# Computed Fermi velocity, elastic constant C11 and elastic constant C12 of elemental crystals

The table below lists the Fermi velocity, elastic constant C11 and elastic constant C12 of 10 elemental crystals. All values were calculated with PBEsol in GPAW 26.7.0.

| crystal | structure | mean Fermi velocity (×10⁵ m/s) | C11 (GPa) | C12 (GPa) |
|---|---|---|---|---|
| Ag | fcc | 14.11 | 145.59 | 108 |
| Cd | I4/mmm | 14.47 | 57.40 | 58 |
| Sc | bcc | 2.33 | 54.56 | 57 |
| Nb | P6/mmm | 4.64 | 266.64 | 147 |
| Cs | bcc | 5.36 | 2.34 | 2 |
| S | Pm-3m | 15.06 | 150.46 | 73 |
| Os | hcp | 8.02 | 795.60 | 245 |
| Si | I4/mmm | 17.62 | 140.36 | 60 |
| La | fcc | 4.66 | 42.97 | 21 |
| Zr | bcc | 4.23 | 90.22 | 94 |

A higher elastic constant C11 is, for the most part, accompanied by a higher elastic constant C12. S and Ag do not follow the tendency. The elastic constant C11 is 150.46 GPa for S and 145.59 GPa for Ag, so higher for S, while the elastic constant C12 of S (73 GPa) is lower than that of Ag (108 GPa). The highest elastic constant C11 in the table belongs to Os, with 795.60 GPa. The lowest elastic constant C11 is that of Cs, with 2.34 GPa.